Density of states near the Fermi level, work function, surface energy and mean nearest-neighbour distance of films with (001) faces that contain sulfur

This exercise uses 9 films with (001) faces that contain sulfur. Their density of states near the Fermi level, work function, surface energy and mean nearest-neighbour distance come from calculations with PBEsol in GPAW.

```
crystal        crystal structure    film  DOS within 0.2 eV of the Fermi level (states/eV per atom)  work function (eV)  surface energy (J/m²)  mean nearest-neighbour distance (Å)
NiSeS(001)                P2_1/c   8.6 Å                                                       0.63                 4.9                   0.37                                2.266
Nb5Se2S2(001)               C2/m  20.8 Å                                                       0.58                 3.6                   0.90                                2.528
CuAsS(001)                  Pnma   8.1 Å                                                       0.53                 4.9                   1.08                                2.206
ScS(001)               rock salt  12.9 Å                                                       0.51                 2.9                   0.59                                2.521
Ti2FeS4(001)                C2/m  15.2 Å                                                       0.50                 5.0                   1.71                                2.279
NiS2(001)                   Pa-3   5.5 Å                                                       0.50                 5.1                   0.35                                2.172
BaNiS2(001)               P4/nmm   8.8 Å                                                       0.46                 4.0                   0.28                                2.488
LaS(001)               rock salt   5.8 Å                                                       0.44                 2.4                   0.66                                2.876
PdSeS(001)                P2_1/c  11.6 Å                                                       0.28                 4.8                   0.61                                2.274
```

NiS2(001) has the largest work function in the table, 5.1 eV. The smallest work function belongs to LaS(001), with 2.4 eV. There is a trend. A larger mean nearest-neighbour distance tends to go with a smaller work function. Ti2FeS4(001) has a larger mean nearest-neighbour distance than NiSeS(001) (2.279 Å against 2.266 Å). Yet its work function is larger: 5.0 eV against 4.9 eV.